The table lists minimum direct gap, ionisation energy and electron affinity for 13 sheets that contain chlorine. We compute all values with PBE0@PBE in GPAW. The structures come from an earlier relaxation with PBE+D3(BJ), a different method from the one used here.

| crystal | form | minimum direct gap (eV) | ionisation energy (eV) | electron affinity (eV) |
|---|---|---|---|---|
| NbS2Cl2 | single layer | 3.3 | 6.38 | 3.1 |
| GaTeCl | single layer | 4.0 | 7.36 | 3.6 |
| HfNCl | single layer | 4.0 | 7.19 | 3.2 |
| LiBiCl4 | 2 layers | 4.8 | 8.49 | 4.0 |
| LiBiBr2Cl2 | single layer | 4.8 | 7.66 | 3.1 |
| CdBiClO2 | single layer | 5.1 | 8.18 | 3.2 |
| CdCl2 | 3 layers | 5.7 | 9.34 | 3.6 |
| AlGaCl6 | 2 layers | 6.1 | 9.25 | 3.2 |
| ZnCdCl4 | single layer | 6.2 | 9.21 | 3.0 |
| MgCdCl4 | single layer | 6.5 | 9.33 | 2.8 |
| MgZnCl4 | single layer | 7.0 | 9.37 | 2.5 |
| AlCl3 | 5 layers | 7.5 | 9.15 | 1.7 |
| MgCl2 | 4 layers | 7.8 | 9.43 | 1.6 |

The table shows the ionisation energy mostly following the minimum direct gap: larger minimum direct gap, higher ionisation energy. Compare AlCl3 with CdCl2: the minimum direct gap of AlCl3 is larger (7.5 eV against 5.7 eV), and still its ionisation energy is lower, at 9.15 eV against 9.34 eV. The minimum direct gap is largest for MgCl2 (7.8 eV) and smallest for NbS2Cl2 (3.3 eV). Among these crystals, 3 contain magnesium. Their minimum direct gap averages 7.1 eV, while the rest average 5.2 eV.